**Volume per atom, band gap and density of crystals of space group I-4 that contain oxygen**

This page lists the volume per atom, band gap and density of 7 crystals of space group I-4 that contain oxygen. I calculated all values with PBEsol in VASP.

| crystal | volume per atom (Å³) | band gap (eV) | density (g/cm³) |
|---|---|---|---|
| CsLaAu4O8 | 14.8 | 1.3 | 9.502 |
| RbLaAu4O8 | 14.3 | 1.5 | 9.427 |
| KLaAu4O8 | 14.0 | 1.5 | 9.273 |
| MgAg2SiO4 | 12.8 | 0.6 | 5.378 |
| LiSnBO4 | 11.1 | 2.8 | 4.271 |
| VCu4O4 | 11.0 | 0.0 | 6.191 |
| Hf2NbAlO8 | 10.3 | 3.0 | 8.094 |

Of all entries, CsLaAu4O8 has the largest volume per atom, at 14.8 Å³, and Hf2NbAlO8 has the smallest, at 10.3 Å³. Where the volume per atom is larger, the density is usually higher too. MgAg2SiO4 does not fit the trend. Compared with Hf2NbAlO8, its volume per atom is larger (12.8 Å³ against 10.3 Å³), while its density is lower (5.378 g/cm³ against 8.094 g/cm³). To get the density, divide the mean atomic mass by the volume per atom. Taking u and Å³ as units, the conversion factor to g/cm³ is 1.6605. KLaAu4O8 14.0 Å³, RbLaAu4O8 14.3 Å³, CsLaAu4O8 14.8 Å³: replacing one element by heavier members of its group raises the volume per atom at every step.